Lutetium-doped crystals: maximum gap near the Fermi level and distance to the site's neighbours

The table below gives the maximum gap near the Fermi level and distance to the site's neighbours of 10 lutetium-doped crystals, calculated with r2SCAN in VASP 6.6.1.

```
crystal    crystal structure                      defect  max. gap near the Fermi level (eV)  mean distance to neighbours (Å)
Cu2ZnSnS4              I-42m  Lu-doped, cell of 32 atoms                               0.548                             2.53
ZrO2                P4_2/nmc  Lu-doped, cell of 24 atoms                               4.466                             2.24
PbTiO3                  P4mm  Lu-doped, cell of 40 atoms                               2.285                             2.14
YBiO4               I4_1/amd  Lu-doped, cell of 24 atoms                               2.100                             2.36
La2TaNbO8                 P2  Lu-doped, cell of 24 atoms                               3.974                             2.40
Cs2NaYF6               Fm-3m  Lu-doped, cell of 40 atoms                               7.195                             2.15
LaY3O6                  P3m1  Lu-doped, cell of 40 atoms                               4.524                             2.19
CdSe                wurtzite  Lu-doped, cell of 36 atoms                               1.186                             2.68
MgO                rock salt  Lu-doped, cell of 54 atoms                               5.310                             2.18
CdS                 wurtzite  Lu-doped, cell of 36 atoms                               1.702                             2.56
```

Taken as a whole, the table suggests that a smaller distance to the site's neighbours usually accompanies a larger maximum gap near the Fermi level. One departure from the trend involves Lu-doped LaY3O6 and Lu-doped PbTiO3. The maximum gap near the Fermi level is 4.524 eV for Lu-doped LaY3O6 and 2.285 eV for Lu-doped PbTiO3, whereas the distance to the site's neighbours is 2.19 Å and 2.14 Å respectively, so the distance to the site's neighbours of Lu-doped LaY3O6 is larger despite its larger maximum gap near the Fermi level.